**Calculated net spin moments per atom of crystals of three elements**

I calculated the net spin moments per atom of 8 crystals of three elements with PBEsol, using FLEUR, and collected the results in the table below. All structures come from an earlier relaxation with PBE, and I used them as they were. The mean atomic mass is not a result of the calculations. It follows directly from each formula.

```
crystal  structure  net moment per atom (μB)  mean atomic mass (u)
Eu3FeO       Pm-3m                      4.72                 105.5
GdInO3        C2/m                      1.40                  64.0
Ta2CoMo    Heusler                      0.24                 129.2
ZnCo3C       Pm-3m                      0.21                  50.8
NbVC2        P-6m2                      0.11                  42.0
AlCoCu2      P-3m1                      0.00                  53.3
Cu3RhN       Pm-3m                      0.00                  61.5
Mn2SO         R-3m                      0.00                  39.5
```

Of the crystals in the table, 3 contain oxygen. Their mean net spin moment per atom is 2.04 μB, while the others average 0.11 μB. As a rule, the mean atomic mass is higher where the net spin moment per atom is larger, though not in every case.

Compare ZnCo3C with Cu3RhN. With 0.21 μB against 0.00 μB, ZnCo3C has a larger net spin moment per atom, yet its mean atomic mass of 50.8 u is lower than the 61.5 u of Cu3RhN. I see the same kind of exception for NbVC2 and AlCoCu2. With 0.11 μB, NbVC2 has a larger net spin moment per atom than AlCoCu2 with 0.00 μB, but its mean atomic mass of 42.0 u is lower than the 53.3 u of AlCoCu2.